# Calculated mean nearest-neighbour distance, surface energy and density of states near the Fermi level for films that contain palladium

Here we compare 12 films that contain palladium. We calculate their mean nearest-neighbour distance, surface energy and density of states near the Fermi level with PBE, using VASP.

```
crystal	crystal structure	film	mean nearest-neighbour distance (Å)	surface energy (J/m²)	DOS within 0.2 eV of the Fermi level (states/eV per atom)
PdTeSe(11-20)	P3m1	9.9 Å	2.53	0.5	0.291
Pd2SiGe(100)	Pmn2_1	6.9 Å	2.43	1.1	0.376
PdSe2(010)	Pa-3	12.5 Å	2.48	0.2	0.454
AuPdSn2(10-10)	P-3m1	7.3 Å	2.73	0.7	0.468
PdSn(010)	Pnma	6.0 Å	2.68	1.0	0.540
PdPb2(101)	I4/mcm	9.1 Å	2.88	0.5	0.589
CoPdSiGe(110)	P4mm	7.0 Å	2.36	0.8	0.673
FeCoPd(100)	I4mm	4.2 Å	2.41	1.8	0.954
MnCo2Pd(110)	P4mm	5.8 Å	2.46	1.8	0.992
PdIr4(100)	C2/m	11.9 Å	2.65	2.4	1.193
Cu2Pd5(100)	C2/m	16.4 Å	2.64	1.5	1.290
Pd3Pt2(001)	Immm	13.9 Å	2.74	1.6	2.085
```

The surface energy ranges from 0.2 J/m² for PdSe2(010) to 2.4 J/m² for PdIr4(100). Crystals with a higher density of states near the Fermi level mostly have a higher surface energy as well. PdPb2(101) and Pd2SiGe(100) break the tendency. The density of states near the Fermi level is higher for PdPb2(101) (0.589 states/eV per atom, against 0.376 states/eV per atom), while the surface energy is lower for PdPb2(101) (0.5 J/m², against 1.1 J/m²).